## Calculated Fermi velocity and net spin moment per atom for crystals that contain manganese

VASP was used to calculate Fermi velocity and net spin moment per atom at the AM05 level for 13 crystals that contain manganese, and the table reports the values obtained.

| crystal | structure | mean Fermi velocity (×10⁵ m/s) | net moment per atom (μB) |
|---|---|---|---|
| MnGaRh2 | Heusler | 2.2 | 1.0 |
| Mn3Ge | Cu3Au type | 1.9 | 1.3 |
| Ti3Mn | Cu3Au type | 2.8 | 0.5 |
| MnN | rock salt | 5.0 | 1.3 |
| MnN | wurtzite | 2.7 | 0.6 |
| MnCoAgGe | F-43m | 3.5 | 1.0 |
| MnInNiSn | F-43m | 4.1 | 1.0 |
| MnPtSb | half-Heusler | 7.8 | 1.3 |
| MnCoNi2 | F-43m | 1.4 | 1.5 |
| MnGaCo2 | Heusler | 1.9 | 1.0 |
| Mn2ZnNi | P4/mmm | 2.9 | 1.8 |
| MnAu2 | I4/mmm | 7.9 | 1.3 |
| MnCo2Ge | Heusler | 5.1 | 1.3 |

The values of net spin moment per atom and Fermi velocity in the table are not related in a clear way. The largest value of Fermi velocity is found for MnAu2, the smallest for MnCoNi2. The two values are 7.9 ×10⁵ m/s and 1.4 ×10⁵ m/s.